For 6 films with (110) faces, we calculated electron affinity, band gap and ionisation energy with r2SCAN as implemented in VASP, and the results are collected below. The structures used here had already been relaxed with PBEsol.

\begin{tabular}{lrrrrr}
\hline
crystal & crystal structure & film & electron affinity (eV) & band gap (eV) & ionisation energy (eV) \\
\hline
CaCl2(110) & fluorite & 9.4 Å & 1.41 & 5.2 & 6.61 \\
Hg2SeS(110) & – & 9 Å, S at the surface & 4.88 & 0.8 & 5.69 \\
PtI2(110) & P2\_1/c & 10.3 Å & 4.78 & 0.7 & 5.46 \\
Si(110) & C2/m & 10.2 Å, H-capped & 3.38 & 1.6 & 5.02 \\
LiZnP(110) & – & 8 Å, Li at the surface & 2.57 & 1.6 & 4.21 \\
La2YCu3O6(110) & C2/m & 7.2 Å & 1.41 & 2.7 & 4.09 \\
\hline
\end{tabular}

If you compare crystals two at a time, the one with the larger electron affinity mostly has the smaller band gap. The tendency does not hold for Hg2SeS(110) and PtI2(110). The electron affinity is 4.88 eV for Hg2SeS(110) and 4.78 eV for PtI2(110), while the band gap is 0.8 eV and 0.7 eV respectively, so the band gap of Hg2SeS(110) is larger. The largest band gap in the table belongs to CaCl2(110) (5.2 eV), the smallest to PtI2(110) (0.7 eV).